### Band gaps for a set of crystals of three elements

The table below lists the band gaps of 14 crystals of three elements, as calculated with r2SCANh in VASP. The calculations were performed on structures previously relaxed with PBEsol. Unlike the other columns, the mean atomic mass is obtained from the formula alone and was not calculated.

| crystal | structure | mean atomic mass (u) | band gap (eV) |
|---|---|---|---|
| GaInSb2 | R3m | 107.02 | 0.302 |
| RbCdBr3 | cubic perovskite | 87.52 | 2.147 |
| NaMnCl3 | R-3 | 36.86 | 4.757 |
| CaZn2P2 | P-3m1 | 46.56 | 1.609 |
| Au4PF | P-43m | 139.64 | 1.373 |
| AlIn3N4 | P3m1 | 53.43 | 1.244 |
| SrAuAs | P6_3/mmc | 119.84 | 0.213 |
| CaZn2N2 | P-3m1 | 39.77 | 1.935 |
| Au4AsF | P-43m | 146.97 | 1.116 |
| ZrTiO4 | Pc | 33.85 | 4.186 |
| ZrSnO3 | P4mm | 51.59 | 2.178 |
| CaWO4 | I4_1/amd | 47.99 | 5.636 |
| ZrCoBi | half-Heusler | 119.71 | 1.587 |
| AlCuO2 | P6_3/mmc | 30.63 | 3.169 |

On the whole, a higher mean atomic mass is accompanied by a smaller band gap, though some exceptions occur. An exception to this is found in Au4PF and GaInSb2. The mean atomic mass of Au4PF is higher (139.64 u against 107.02 u), yet its band gap is larger, at 1.373 eV compared with 0.302 eV. Of the crystals listed, CaWO4 has the largest band gap (5.636 eV), while SrAuAs has the smallest band gap (0.213 eV). A mean band gap of 3.792 eV is obtained for the 4 crystals that contain oxygen, and one of 1.628 eV for the rest.